### Maximum zone-centre phonon frequency without LO shift, lattice parameter a, minimum optical phonon frequency and formation energy of crystals of the CdI2 type

This table covers 9 crystals of the CdI2 type and gives maximum zone-centre phonon frequency without LO shift, lattice parameter a, minimum optical phonon frequency and formation energy for each. The values come from PET-MAD-S 1.6 calculations run in UPET.

| crystal | max. phonon at Γ, no LO shift (cm⁻¹) | a (Å) | min. optical phonon at Γ (cm⁻¹) | formation energy (eV/atom) |
|---|---|---|---|---|
| Cu2Ru | 225.50 | 2.5903 | 99.74 | 0.209 |
| Cu2Rh | 231.66 | 2.6089 | 95.83 | 0.040 |
| Cu2Ir | 239.66 | 2.6394 | 86.04 | 0.064 |
| Al2Ga | 269.27 | 2.8668 | 73.00 | 0.053 |
| Al2Ge | 274.61 | 2.9052 | 56.32 | 0.200 |
| Al2In | 298.90 | 3.0197 | 51.37 | 0.154 |
| NbMo2 | 236.45 | 3.0804 | 86.52 | 0.345 |
| Mg2Pb | 248.64 | 3.3983 | 63.06 | -0.023 |
| BaSi2 | 415.25 | 4.0484 | 136.14 | -0.438 |

Where the maximum zone-centre phonon frequency without LO shift is higher, the lattice parameter a is mostly larger too. Al2Ga breaks the tendency. With 269.27 cm⁻¹, its maximum zone-centre phonon frequency without LO shift is higher than the 236.45 cm⁻¹ of NbMo2. Its lattice parameter a of 2.8668 Å is smaller than the 3.0804 Å of NbMo2. Compare also Al2Ge and Mg2Pb. Al2Ge has the higher maximum zone-centre phonon frequency without LO shift: 274.61 cm⁻¹, while Mg2Pb has 248.64 cm⁻¹. Its lattice parameter a is nevertheless smaller: 2.9052 Å, while Mg2Pb has 3.3983 Å. Split the table. The 3 crystals that contain copper average 2.6129 Å in lattice parameter a, the remaining ones 3.2198 Å. BaSi2 has the largest lattice parameter a in the table, 4.0484 Å. Cu2Ru has the smallest lattice parameter a, 2.5903 Å.